**The Young's modulus, Poisson's ratio and density of crystals that contain tantalum**

Here we turn to 9 crystals that contain tantalum. Their Young's modulus, Poisson's ratio and density, as calculated with HISS in the unnamed plane-wave code, are listed in the table that follows.

| crystal | structure | Young's modulus (GPa) | Poisson's ratio | density (g/cm³) |
|---|---|---|---|---|
| TaW2Mo | Heusler | 312 | 0.3260 | 16.656 |
| Ta5Nb | R-3m | 189 | 0.3507 | 14.973 |
| TaPd | P4/nmm | 257 | 0.3160 | 14.688 |
| TaPd | R-3m | 144 | 0.3851 | 14.648 |
| TaNb | R-3m | 189 | 0.3487 | 12.396 |
| TaNb5 | F-43m | 146 | 0.3792 | 9.721 |
| HfTa2SiC4 | P3m1 | 204 | 0.3335 | 9.581 |
| TaV3C4 | Pm-3m | 632 | 0.2064 | 8.563 |
| ZrTa2SiC4 | P3m1 | 189 | 0.3415 | 8.166 |

- The Poisson's ratio is highest for TaPd (R-3m), where it reaches 0.3851, and lowest for TaV3C4, where it comes to 0.2064.
- We can see a general tendency here: where the Young's modulus is higher, the Poisson's ratio is mostly lower.
- TaW2Mo is one case that doesn't fit. Its Young's modulus of 312 GPa is higher than the 257 GPa of TaPd (P4/nmm). Its Poisson's ratio of 0.3260 is higher than the 0.3160 of TaPd (P4/nmm).
- For the 3 crystals that contain carbon, the mean Poisson's ratio is 0.2938, and for all the others it is 0.3509.